For 9 films with (11-20) faces, the surface energy, work function and maximum atomic spin moment were calculated with PBE, using VASP, and the results are collected in the following table.

```json
[
  {"crystal": "TiWCN(11-20)", "crystal structure": "P3m1", "film": "5.8 Å", "surface energy (J/m²)": 3.0, "work function (eV)": 4.22, "max. spin moment of an atom (μB)": 0.1},
  {"crystal": "FeCo(11-20)", "crystal structure": "R-3m", "film": "6.3 Å", "surface energy (J/m²)": 2.3, "work function (eV)": 4.23, "max. spin moment of an atom (μB)": 2.9},
  {"crystal": "Co2Rh(11-20)", "crystal structure": "CdI2 type", "film": "3.9 Å", "surface energy (J/m²)": 2.2, "work function (eV)": 4.40, "max. spin moment of an atom (μB)": 2.0},
  {"crystal": "NiCu(11-20)", "crystal structure": "R-3m", "film": "7.5 Å", "surface energy (J/m²)": 1.9, "work function (eV)": 4.41, "max. spin moment of an atom (μB)": 0.5},
  {"crystal": "NiPt(11-20)", "crystal structure": "WC type", "film": "6.8 Å", "surface energy (J/m²)": 1.8, "work function (eV)": 4.90, "max. spin moment of an atom (μB)": 0.9},
  {"crystal": "MgFeB4(11-20)", "crystal structure": "P6/mmm", "film": "9.0 Å", "surface energy (J/m²)": 1.8, "work function (eV)": 4.25, "max. spin moment of an atom (μB)": 2.0},
  {"crystal": "GdInN2(11-20)", "crystal structure": "R-3m", "film": "7.0 Å", "surface energy (J/m²)": 1.5, "work function (eV)": 3.56, "max. spin moment of an atom (μB)": 6.8},
  {"crystal": "EuGe2(11-20)", "crystal structure": "P6/mmm", "film": "8.8 Å", "surface energy (J/m²)": 0.5, "work function (eV)": 3.64, "max. spin moment of an atom (μB)": 6.6},
  {"crystal": "CaEu(11-20)", "crystal structure": "WC type", "film": "7.8 Å", "surface energy (J/m²)": 0.5, "work function (eV)": 2.63, "max. spin moment of an atom (μB)": 6.8}
]
```

As a rule, though with some exceptions, the crystals with a larger work function are those with a smaller maximum atomic spin moment. Co2Rh(11-20) departs from this trend. Its work function is larger than that of TiWCN(11-20) (4.40 eV against 4.22 eV), yet its maximum atomic spin moment is larger (2.0 μB against 0.1 μB). Within this set, the largest work function belongs to NiPt(11-20) (4.90 eV), while the smallest work function is found for CaEu(11-20) (2.63 eV).